This section turns to 7 crystals of space group Pnma, whose minimum direct gaps were computed with SCAN as implemented in VASP and are listed in the table that follows. The geometries were not relaxed anew here, but taken from an earlier relaxation with r2SCAN. The column of mean atomic masses stands apart from the rest, as these values follow from the formula rather than from the calculations.

| crystal | minimum direct gap (eV) | mean atomic mass (u) |
|---|---|---|
| CaCO3 | 5.44 | 20.0 |
| MgGeO2 | 1.42 | 32.2 |
| LaInO3 | 3.40 | 60.3 |
| As2Se3 | 0.96 | 77.4 |
| In2Se3 | 1.23 | 93.3 |
| Sb2Se3 | 1.08 | 96.1 |
| Bi2Se3 | 1.14 | 131.0 |

In most cases, a crystal whose minimum direct gap is larger than that of another has the lower mean atomic mass of the two, though some pairs depart from this pattern. An exception can be seen in Bi2Se3 compared with As2Se3, since Bi2Se3 has a larger minimum direct gap (1.14 eV as opposed to 0.96 eV) but a higher mean atomic mass (131.0 u as opposed to 77.4 u). Within this set, CaCO3 has the largest minimum direct gap, at 5.44 eV, whereas As2Se3 has the smallest minimum direct gap, at 0.96 eV.